Calculated maximum shift of a host atom, outward shift of the neighbours and defect formation energy for cobalt vacancies

The table below covers 9 cobalt vacancies and gives the maximum shift of a host atom, outward shift of the neighbours and defect formation energy of each. PET-OMat-S calculations in UPET 0.3.1 supply every value.

| crystal | crystal structure | defect | max. shift of a host atom (Å) | mean outward shift of neighbours (Å) | defect formation energy (eV) |
|---|---|---|---|---|---|
| CoNi3Si8 | P4/mmm | Co vacancy, cell of 47 atoms | 0.117 | -0.104 | 3.027 |
| Co3NiSi8 | I4/mmm | Co vacancy (site 2 of 2), cell of 23 atoms | 0.103 | -0.069 | 2.618 |
| Co3S4 | Fd-3m | Co vacancy (4-fold site), cell of 27 atoms | 0.068 | 0.068 | 1.343 |
| YGa5Co | P4/mmm | Co vacancy, cell of 27 atoms | 0.058 | -0.054 | 1.607 |
| CoCu5 | R-3m | Co vacancy, cell of 23 atoms | 0.257 | -0.148 | 2.562 |
| Co3IrSi4 | R3 | Co vacancy, cell of 31 atoms | 0.109 | -0.033 | 1.198 |
| YIn5Co | P4/mmm | Co vacancy, cell of 27 atoms | 0.023 | -0.019 | 0.481 |
| Al2CoRh | P4/mmm | Co vacancy, cell of 31 atoms | 0.051 | -0.051 | 1.179 |
| ScCo2 | cubic Laves | Co vacancy, cell of 23 atoms | 0.022 | -0.008 | 1.991 |

The table's largest outward shift of the neighbours belongs to the Co vacancy in Co3S4 (0.068 Å), its smallest to the Co vacancy in CoCu5 (-0.148 Å). A larger maximum shift of a host atom generally goes with a smaller outward shift of the neighbours in this table. Compare the Co vacancy in Co3S4 with the Co vacancy in YIn5Co: the Co vacancy in Co3S4 has a larger maximum shift of a host atom (0.068 Å against 0.023 Å), and still its outward shift of the neighbours is larger (0.068 Å against -0.019 Å). The maximum shift of a host atom of the Co vacancy in Co3IrSi4 (0.109 Å) is larger than that of the Co vacancy in YGa5Co (0.058 Å), and still the outward shift of the neighbours of the Co vacancy in Co3IrSi4, -0.033 Å, is larger than the -0.054 Å of the Co vacancy in YGa5Co. This pair also runs against the tendency.

The defects are neutral, and their energies refer to atoms exchanged with the pure elements.